Distance to the site's neighbours, change in volume per atom and substitution energy of cobalt-doped crystals that contain copper, a worked exercise

We begin with a table of 7 cobalt-doped crystals that contain copper, giving the distance to the site's neighbours, change in volume per atom and substitution energy of each as calculated with r2SCAN in the program VASP 6.6.1.

| crystal | crystal structure | defect | mean distance to neighbours (Å) | change in volume (%) | substitution energy (eV) |
|---|---|---|---|---|---|
| CuBC4N4 | P-43m | Co-doped, cell of 40 atoms | 1.90 | -0.3 | 0.607 |
| Cu2ZnSnS4 | I-42m | Co-doped, cell of 32 atoms | 2.28 | 0.6 | 0.645 |
| AlCuTeS | I2_12_12_1 | Co-doped, cell of 32 atoms | 2.42 | -0.8 | 1.567 |
| NiCu | P4/mmm | Co-doped, cell of 32 atoms | 2.50 | 0.6 | 0.067 |
| AlCu | WC type | Co-doped, cell of 36 atoms | 2.64 | -0.8 | -0.554 |
| Al2Cu | CdI2 type | Co-doped, cell of 27 atoms | 2.65 | -1.2 | -0.155 |
| NbCuWMo | F-43m | Co-doped, cell of 32 atoms | 2.69 | -0.2 | -0.646 |

Crystals with a larger distance to the site's neighbours tend, on the whole, to have a lower substitution energy. This does not hold for every pair. Although the distance to the site's neighbours of Co-doped AlCuTeS (2.42 Å) is larger than that of Co-doped CuBC4N4 (1.90 Å), the substitution energy of Co-doped AlCuTeS is higher: 1.567 eV against 0.607 eV. At one end of the range of substitution energies stands Co-doped AlCuTeS, with 1.567 eV. At the other end is Co-doped NbCuWMo, with -0.646 eV. All defects are taken as neutral, with energies referred to atoms exchanged with the pure elements.